Calculated outward shift of the neighbours, defect formation energy and maximum shift of a host atom, point defects in crystals that contain nitrogen

The table lists the outward shift of the neighbours, defect formation energy and maximum shift of a host atom of 9 point defects in crystals that contain nitrogen. All values were calculated with r2SCAN in VASP 6.6.1.

\begin{tabular}{lrrrrr}
\hline
crystal & crystal structure & defect & mean outward shift of neighbours (Å) & defect formation energy (eV) & max. shift of a host atom (Å) \\
\hline
Cu3N & ReO3 type & Cu vacancy, cell of 31 atoms & 0.019 & 0.6 & 0.066 \\
ZnGeN2 & R3m & Ge-on-Zn antisite, cell of 28 atoms & -0.104 & 1.5 & 0.107 \\
HfMoN2 & P-6m2 & N vacancy (next to 3 Hf and 2 Mo), cell of 31 atoms & -0.077 & 2.1 & 0.120 \\
ScInN2 & P2/m & Sc-on-In antisite (site 2 of 2), cell of 24 atoms & -0.040 & -4.5 & 0.047 \\
Sc5InN6 & P-3m1 & Sc vacancy (site 3 of 3), cell of 47 atoms & 0.125 & 10.3 & 0.125 \\
AlIn2N3 & Cm & In vacancy (site 3 of 4), cell of 35 atoms & 0.084 & 6.0 & 0.158 \\
Sc5Al3N8 & C2/m & Al vacancy (site 2 of 2), cell of 31 atoms & 0.149 & 8.5 & 0.158 \\
Sc5AlN6 & P2/m & Sc vacancy (site 2 of 3), cell of 23 atoms & 0.095 & 10.3 & 0.111 \\
Al2GaN3 & P-3m1 & Al-on-N antisite (next to 6 Al), cell of 24 atoms & 0.166 & 15.6 & 0.178 \\
\hline
\end{tabular}

Where the outward shift of the neighbours was larger, the defect formation energy was mostly higher too. Not every pair followed it. The Cu vacancy in Cu3N had a larger outward shift of the neighbours than the N vacancy in HfMoN2 (0.019 Å against -0.077 Å), but a defect formation energy of 0.6 eV, which was lower than the 2.1 eV of the N vacancy in HfMoN2. Another exception was found for the Sc-on-In antisite in ScInN2, which had a larger outward shift of the neighbours than the Ge-on-Zn antisite in ZnGeN2 (-0.040 Å and -0.104 Å) but a defect formation energy that was lower (-4.5 eV and 1.5 eV).

Defect energies were computed for neutral defects, with atoms exchanged with the pure elements.